VASP was used with LAK to calculate density of states near the Fermi level and Fermi velocity. The calculations cover 12 elemental crystals. The table below gives the results. Before these calculations, the structures had been relaxed with PBEsol.

```
crystal      DOS within 0.2 eV of the Fermi level (states/eV per atom)  mean Fermi velocity (×10⁵ m/s)
Ni (hcp)                                                          1.05                             3.4
Ni (fcc)                                                          1.08                             3.8
Ru (bcc)                                                          1.70                             4.1
Fe (bcc)                                                          0.60                             5.2
Co (fcc)                                                          0.56                             5.9
Rh (fcc)                                                          1.21                             6.5
Ir (fcc)                                                          0.85                             8.3
Ga (Cmce)                                                         0.18                             8.4
Bi (fcc)                                                          0.70                            13.0
Bi (hcp)                                                          0.57                            13.1
In (P6/mmm)                                                       0.54                            13.7
Bi (Pm-3m)                                                        0.50                            18.2
```

The Fermi velocity is highest for Bi (Pm-3m) (18.2 ×10⁵ m/s) and lowest for Ni (hcp) (3.4 ×10⁵ m/s). As a rule, the density of states near the Fermi level is lower in crystals whose Fermi velocity is higher. Bi (fcc) and Co are an example of an exception. Although the Fermi velocity of Bi (fcc) is higher, at 13.0 ×10⁵ m/s against 5.9 ×10⁵ m/s, its density of states near the Fermi level is higher, at 0.70 states/eV per atom against 0.56 states/eV per atom.